# Calculated electron affinity, band gap and ionisation energy for single layers

Using GPAW 26.7.0 at the PBE level, we have calculated the electron affinity, band gap and ionisation energy of 17 single layers, and the table below sets them side by side. Before these calculations were made, the crystal structures had been relaxed with a different method, PBEsol.

```
crystal      electron affinity (eV)  band gap (eV)  ionisation energy (eV)
MoO2                          5.652          0.993                     6.6
HfSn3Se3S5                    5.739          0.441                     6.2
GeBr2                         3.791          2.337                     6.1
SnSe2                         5.148          0.805                     6.0
GaIn2Se3                      4.178          1.712                     5.9
WMo3S8                        4.096          1.779                     5.9
HgSbSeS2                      4.752          1.059                     5.8
InSe                          4.032          1.722                     5.8
Zr2Hf2Se5S3                   5.132          0.552                     5.7
CdBiSe2Cl                     4.855          0.801                     5.7
Hf3TeSe2S3                    4.996          0.508                     5.5
Hf6Te5SeS6                    4.900          0.273                     5.2
InTe                          3.499          1.670                     5.2
Sb2Se3                        4.344          0.776                     5.1
SbAsTe2S                      4.239          0.491                     4.7
MgAl2Se4                      3.317          1.363                     4.7
As2Te2Se                      3.825          0.852                     4.7
```

In most cases, a crystal with a larger band gap has a smaller electron affinity, though this should be read as a tendency rather than a strict rule. MoO2 is one case that doesn't fit. Its band gap of 0.993 eV is larger than the 0.491 eV of SbAsTe2S. Its electron affinity of 5.652 eV is larger than the 4.239 eV of SbAsTe2S. Averaging over the 4 crystals that contain hafnium, we obtain an electron affinity of 5.192 eV, whereas the rest of the table gives 4.287 eV.